What follows is a table of 8 films with (100) faces. The electron affinity, minimum direct gap and ionisation energy in it were calculated at the HSE06 level with VASP. Before these calculations, the structures had been relaxed with a different method, r2SCAN.

```
crystal	crystal structure	film	electron affinity (eV)	minimum direct gap (eV)	ionisation energy (eV)
Sn3TeSe2(100)	Immm	8.7 Å	3.75	0.96	4.696
Al4InSb4P(100)	I-4	9.6 Å	4.31	1.01	5.212
In5Sb2As3(100)	I-4m2	8.9 Å	3.77	1.22	4.993
In2AsN(100)	Pmn2_1	7.8 Å	4.11	1.48	5.576
Sn4PbTe4Se(100)	I4/mmm	4.4 Å	3.47	1.58	4.987
AlInP2(100)	Pmn2_1	6.0 Å	4.08	2.18	5.961
Sr2ZrTiO6(100)	I4/m	5.6 Å	1.36	5.08	6.417
HfSiO4(100)	P-42_1m	4.5 Å	2.57	6.99	9.334
```

In this set, HfSiO4(100) has the highest ionisation energy, 9.334 eV, and Sn3TeSe2(100) the lowest, 4.696 eV. Minimum direct gap and ionisation energy broadly move in the same direction in this set: a larger minimum direct gap tends to come with a higher ionisation energy. Sn4PbTe4Se(100) and Al4InSb4P(100) go against the trend. The minimum direct gap is larger for Sn4PbTe4Se(100) (1.58 eV versus 1.01 eV), but the ionisation energy of Sn4PbTe4Se(100) (4.987 eV) is lower than that of Al4InSb4P(100) (5.212 eV).